VASP calculations with SCAN supplied the maximum atomic spin moments of the 6 crystals that contain iodine tabulated below. The crystal structures had been relaxed with PBEsol before these calculations. Unlike the other columns, the mean atomic mass requires no calculation beyond the formula.

| crystal | max. spin moment of an atom (μB) | mean atomic mass (u) |
|---|---|---|
| Ba2CuI2Cl4 (I4/mmm) | 0.57 | 81.5 |
| Ba2NiI2Cl4 (I4/mmm) | 1.54 | 81.0 |
| Fe2AsI (R3m) | 2.84 | 78.4 |
| MnSbSe2I (C2/m) | 4.40 | 92.3 |
| Mn2BiSbSe4I2 (Cm) | 4.41 | 101.0 |
| MnBiSe2I (C2/m) | 4.41 | 109.8 |

A mean maximum atomic spin moment of 4.41 μB holds for the 3 crystals that contain selenium. For the remaining crystals it is 1.65 μB. In most cases, a crystal whose mean atomic mass is higher also has a larger maximum atomic spin moment. Compared with Fe2AsI, Ba2CuI2Cl4 has a higher mean atomic mass, 81.5 u against 78.4 u. Even so, its maximum atomic spin moment of 0.57 μB is smaller than that of Fe2AsI, 2.84 μB.